Here are 15 crystals that contain titanium with their maximum zone-centre phonon frequency without LO shift and mean nearest-neighbour distance. The values come from SevenNet-l3i5 calculations run in SevenNet 0.13.0.

| crystal | max. phonon at Γ, no LO shift (cm⁻¹) | mean nearest-neighbour distance (Å) |
|---|---|---|
| Ti4AlMo2Sn (R-3m) | 368.04 | 2.630 |
| TiAl2Ni (P3m1) | 367.51 | 2.570 |
| Ca2TiSnO6 (P4/mmm) | 788.23 | 2.116 |
| Hf3TiO8 (Cmmm) | 682.95 | 2.148 |
| TiTaGe2O6 (Fm-3m) | 872.92 | 2.133 |
| TiCo2RuSi8 (P4/mmm) | 436.99 | 2.373 |
| Ti3Bi (P6_3/mmc) | 221.60 | 2.889 |
| NaScTi2O6 (P4/mmm) | 858.35 | 2.070 |
| TiWO5 (I4mm) | 958.43 | 1.880 |
| La3TiO6 (P3m1) | 547.04 | 2.291 |
| Ti2TaWSi4 (Pmm2) | 410.78 | 2.608 |
| La2TiInO6 (R-3) | 472.91 | 2.122 |
| Sr3Ti2PbO9 (P4/mmm) | 726.74 | 2.147 |
| Hf2Ti2CN3 (R-3m) | 592.35 | 2.201 |
| HfTiN2 (P-6m2) | 738.58 | 2.184 |

The maximum zone-centre phonon frequency without LO shift runs from 221.60 cm⁻¹ for Ti3Bi up to 958.43 cm⁻¹ for TiWO5. Maximum zone-centre phonon frequency without LO shift and mean nearest-neighbour distance tend to move in opposite directions here. The crystals with a higher maximum zone-centre phonon frequency without LO shift mostly show a smaller mean nearest-neighbour distance. HfTiN2 and La2TiInO6 go against this. HfTiN2 has the higher maximum zone-centre phonon frequency without LO shift of the two (738.58 cm⁻¹ against 472.91 cm⁻¹), yet its mean nearest-neighbour distance is larger: 2.184 Å against 2.122 Å. A further exception: TiTaGe2O6 has a higher maximum zone-centre phonon frequency without LO shift than Ca2TiSnO6 (872.92 cm⁻¹ and 788.23 cm⁻¹), and still its mean nearest-neighbour distance of 2.133 Å is larger than the 2.116 Å of Ca2TiSnO6. For the 8 crystals that contain oxygen, the maximum zone-centre phonon frequency without LO shift averages 738.45 cm⁻¹. The others average 447.98 cm⁻¹.